# Calculated distance to the site's neighbours and maximum atomic spin moment of point defects in crystals that contain palladium

We report the distance to the site's neighbours and maximum atomic spin moment of 9 point defects in crystals that contain palladium, calculated at the PBEsol level with Quantum ESPRESSO 7.5.

| crystal | crystal structure | defect | mean distance to neighbours (Å) | max. spin moment of an atom (μB) |
|---|---|---|---|---|
| Na2PdC2 | P-3m1 | 8.33% B, −1.2% biaxial strain in the (0001) plane | 1.3988 | 0.2 |
| PdF4 | I4_1md | Co-doped, cell of 30 atoms | 1.8178 | 0.6 |
| K2PdBr4 | P4/mmm | 25% Cu | 2.4091 | 0.4 |
| Co5Pd | P4/mmm | 5% Cu | 2.4961 | 1.8 |
| MnNi6Pd | P4/mmm | 8.33% Zn | 2.5040 | 3.0 |
| CuPd | CsCl type | Co-doped, cell of 32 atoms | 2.5484 | 2.3 |
| Co2Pd | Immm | 25% Ni | 2.5637 | 1.9 |
| MnPd | CsCl type | Zn-doped, cell of 32 atoms | 2.6323 | 3.8 |
| MnCoPd3Pt3 | P-4m2 | 16.7% Cu | 2.6662 | 3.7 |

On the whole, the data show a positive tendency, with a larger maximum atomic spin moment mostly found alongside a larger distance to the site's neighbours. Co2Pd with 25% Ni and MnNi6Pd with 8.33% Zn run counter to this tendency. The distance to the site's neighbours of Co2Pd with 25% Ni (2.5637 Å) exceeds that of MnNi6Pd with 8.33% Zn (2.5040 Å), whereas the maximum atomic spin moment of Co2Pd with 25% Ni (1.9 μB) is smaller than that of MnNi6Pd with 8.33% Zn (3.0 μB). Values of the distance to the site's neighbours range from 1.3988 Å for Na2PdC2 with 8.33% B to 2.6662 Å for MnCoPd3Pt3 with 16.7% Cu.